## Calculated ionisation energy, band gap and electron affinity of films with (001) faces

Here 11 films with (001) faces are set side by side by their ionisation energy, band gap and electron affinity. Every value was computed with LDA using SIESTA 5.4.2. Before these calculations, the crystal structures had been relaxed with a different method, r2SCAN.

| crystal | crystal structure | film | ionisation energy (eV) | band gap (eV) | electron affinity (eV) |
|---|---|---|---|---|---|
| Si3Sn(001) | Cmcm | 6.0 Å, H-capped | 4.88 | 1.39 | 3.49 |
| MgTe(001) | rock salt | 17.9 Å | 5.10 | 0.46 | 4.64 |
| TiO2(001) | rutile | 4.4 Å | 5.39 | 1.29 | 4.10 |
| MgHf2O5(001) | Cmcm | 5.2 Å | 5.64 | 3.37 | 2.26 |
| Na3SbS4(001) | I-43m | 10.7 Å | 6.14 | 1.98 | 4.16 |
| LiNbO3(001) | C2/c | 19.6 Å | 6.21 | 2.63 | 3.58 |
| In2O3(001) | C2/m | 19.8 Å | 6.74 | 0.61 | 6.13 |
| Al4GeO8(001) | C2/m | 7.6 Å | 6.92 | 1.76 | 5.16 |
| Ge2SnO6(001) | C2/c | 5.3 Å | 7.29 | 1.27 | 6.02 |
| YNbO4(001) | P2/c | 5.3 Å | 7.39 | 3.98 | 3.41 |
| KTcO4(001) | I4_1/a | 6.3 Å | 7.63 | 3.47 | 4.17 |

As a rule, crystals with a larger band gap here have a smaller electron affinity, though the pattern is not without exceptions. Not every crystal follows suit. Although KTcO4(001) exceeds Si3Sn(001) in band gap, with 3.47 eV against 1.39 eV, its electron affinity of 4.17 eV is larger than that of Si3Sn(001), which is 3.49 eV. A near tie in band gap (1.29 eV for TiO2(001), 1.27 eV for Ge2SnO6(001)) does not carry over to the electron affinity, which is 4.10 eV for TiO2(001) and 6.02 eV for Ge2SnO6(001). MgHf2O5(001) has the smallest electron affinity in the table (2.26 eV), and In2O3(001) the largest (6.13 eV).